Calculated mean nearest-neighbour distance and formation energy of crystals that contain cobalt

The table lists the mean nearest-neighbour distance and formation energy of 15 crystals that contain cobalt, calculated with PBEsol in VASP. The mean atomic mass is not a calculated quantity. It follows directly from the chemical formula. Such calculations give no indication of whether every crystal here can be made. Some are hypothetical.

| crystal | mean nearest-neighbour distance (Å) | mean atomic mass (u) | formation energy (eV/atom) |
|---|---|---|---|
| NaCoO2 (P-3m1) | 2.0316 | 28.5 | −1.35 |
| Al2GaCo2 (P3m1) | 2.3978 | 48.3 | −0.42 |
| LaCoO3 (R-3c) | 2.0099 | 49.2 | −2.37 |
| Co2P (Pnma) | 2.1637 | 49.6 | −0.63 |
| CoHSe2 (Cmcm) | 2.0484 | 54.5 | −0.16 |
| Al6CoCu4Ir (P2/m) | 2.4762 | 55.6 | −0.28 |
| CoCu3 (R-3m) | 2.4888 | 62.4 | 0.08 |
| HfBe2Co (Heusler) | 2.4512 | 63.9 | −0.17 |
| KCoSe2 (C2/c) | 2.5180 | 64.0 | −0.57 |
| MnFe2CoNi2Pd2 (Pmmm) | 2.5537 | 69.5 | 0.02 |
| HfCoNiSi2 (Cmme) | 2.3458 | 70.5 | −0.83 |
| CoPd2PtGe4 (Pm) | 2.4182 | 94.7 | −0.45 |
| Co5RuW2 (Amm2) | 2.4914 | 95.4 | −0.10 |
| CoNi2Pt3 (P2/m) | 2.6011 | 126.9 | −0.09 |
| CoCuAu4Sn2 (I4mm) | 2.7242 | 143.5 | 0.06 |

CoCuAu4Sn2 has the largest mean nearest-neighbour distance in the table (2.7242 Å), and LaCoO3 has the smallest mean nearest-neighbour distance (2.0099 Å). The data show a general trend of mean atomic mass rising with mean nearest-neighbour distance.

Compared with HfCoNiSi2, Al6CoCu4Ir has a larger mean nearest-neighbour distance (2.4762 Å against 2.3458 Å), while its mean atomic mass is lower (55.6 u against 70.5 u). Despite similar mean nearest-neighbour distance (2.3978 Å for Al2GaCo2, 2.4182 Å for CoPd2PtGe4), the mean atomic mass differs markedly: 48.3 u against 94.7 u.